The table brings together 11 films that contain hafnium and their ionisation energy, band gap and electron affinity, every figure the result of a calculation with PBE0@PBE, run in GPAW. The structures used here come from an earlier relaxation with PBE, a different method from the one used for the values.

```
crystal	crystal structure	film	ionisation energy (eV)	band gap (eV)	electron affinity (eV)
HfSiO4(110)	I4_1/amd	11.7 Å	9.572	7.042	2.530
HfSnO4(010)	P2_1/m	3.5 Å	9.428	5.222	4.206
HfGeO4(001)	I4_1/a	10.6 Å	9.219	6.139	3.080
ZrHfO4(100)	P2_1	15.3 Å	8.810	6.094	2.715
MgHf2O5(001)	Cmcm	15.7 Å	7.105	5.934	1.171
HfSnS4(110)	I4_1/a	4.4 Å	6.966	2.919	4.047
HfO2(100)	P4_2/nmc	9.0 Å	6.623	5.474	1.149
Sr2HfO4(010)	Pbam	5.2 Å	5.688	4.650	1.039
HfGeTe4(110)	Cmc2_1	11.5 Å	5.436	1.576	3.860
HfAlN2F(11-20)	P-6m2	11.6 Å	5.150	2.447	2.702
Li2HfN2(10-11)	P-3m1	10.0 Å	4.595	2.995	1.600
```

Where the band gap is larger, the ionisation energy is usually higher as well. One pair that breaks the pattern is ZrHfO4(100) and HfSnO4(010). Although ZrHfO4(100) has a larger band gap (6.094 eV, compared with 5.222 eV for HfSnO4(010)), its ionisation energy is lower (8.810 eV, compared with 9.428 eV).